Calculated values of density, Young's modulus and Poisson's ratio for crystals that contain aluminium

Calculations with PET-OMAD-S, carried out in UPET, gave the density, Young's modulus and Poisson's ratio of 10 crystals that contain aluminium shown in the table.

| crystal | structure | density (g/cm³) | Young's modulus (GPa) | Poisson's ratio |
|---|---|---|---|---|
| MgAlIn3CdS8 | R3m | 4.20 | 66.99 | 0.3450 |
| Al2Ru | Fddd | 6.27 | 241.58 | 0.2565 |
| ZnAlRe2Mo2 | Cm | 12.53 | 221.91 | 0.3302 |
| AlGaCu2Te4 | I-4 | 5.65 | 57.80 | 0.3229 |
| Al2In2SbP3 | Cmm2 | 4.18 | 78.67 | 0.2973 |
| Sc2AlC2 | I4/mmm | 3.46 | 233.74 | 0.1926 |
| Mg5Al3 | Amm2 | 2.13 | 23.62 | 0.4165 |
| AlCuAg | C2/m | 7.66 | 111.62 | 0.3409 |
| AlInS3 | R32 | 4.06 | 94.86 | 0.3222 |
| Y2Sc2AlN5 | C2/m | 5.07 | 295.92 | 0.2197 |

When the crystals were compared pairwise, the one with the higher Young's modulus usually had the lower Poisson's ratio. For ZnAlRe2Mo2 and Al2In2SbP3, the relation was reversed: ZnAlRe2Mo2 had the higher Young's modulus (221.91 GPa, compared with 78.67 GPa), yet its Poisson's ratio (0.3302) was higher than that of Al2In2SbP3 (0.2973). The Poisson's ratio was highest for Mg5Al3 (0.4165) and lowest for Sc2AlC2 (0.1926).